Ionisation energy, electron affinity and minimum direct gap in a set of sheets that contain bismuth

This table collects PBE results for the ionisation energy, electron affinity and minimum direct gap of 11 sheets that contain bismuth. I performed the calculations with PySCF.

```
crystal,ionisation energy (eV),electron affinity (eV),minimum direct gap (eV)
Bi2S3,6.652,5.57,1.499
Bi2Se3,6.122,5.29,1.254
GeBiSbS4,6.144,5.12,1.214
Bi2Se2S,5.991,5.07,1.281
BiSb3Se6,5.563,4.97,0.975
GeBiSbSe4,5.726,4.94,1.050
BiCl3,7.959,4.64,3.345
BiBr3,7.464,4.53,3.062
BiSb3Te6,5.169,4.47,0.933
BiI3,6.677,4.11,2.683
Bi2Te3,4.620,3.84,1.233
```

I observe a tendency for the minimum direct gap to increase along with the ionisation energy, with some exceptions. An exception is found for GeBiSbS4 and Bi2Se2S: the ionisation energy of GeBiSbS4 is higher (6.144 eV against 5.991 eV), yet its minimum direct gap is smaller (1.214 eV against 1.281 eV). In terms of ionisation energy, BiCl3 (7.959 eV) and Bi2Te3 (4.620 eV) mark the two ends of the set.